Below are 8 crystals of space group Cm that contain germanium with their minimum optical phonon frequency and shear modulus. The values come from PET-MAD-S 1.6 calculations run in UPET 0.3.1.

```
crystal       min. optical phonon at Γ (cm⁻¹)  shear modulus (GPa)
Ge4Sn4Te7Se                              36.6                   16
Ge5Pb3                                   29.9                   22
GeSn4C                                   51.4                   28
Li4Cu3Au3Ge2                             17.7                   31
Si9Ge                                   110.1                   54
Si3Ge3C                                  77.5                   63
Ge3C                                     71.2                   65
Si2Ge3C5                                162.5                  152
```

Si2Ge3C5 has the highest shear modulus in the table, 152 GPa. The lowest shear modulus belongs to Ge4Sn4Te7Se, at 16 GPa. In most pairs of crystals, the one with the higher shear modulus also has the higher minimum optical phonon frequency.

Not every crystal fits. Li4Cu3Au3Ge2 has the higher shear modulus (31 GPa, against 16 GPa for Ge4Sn4Te7Se) but the lower minimum optical phonon frequency (17.7 cm⁻¹, against 36.6 cm⁻¹). The 3 crystals that contain silicon have a mean shear modulus of 90 GPa. For the others, the mean is 32 GPa.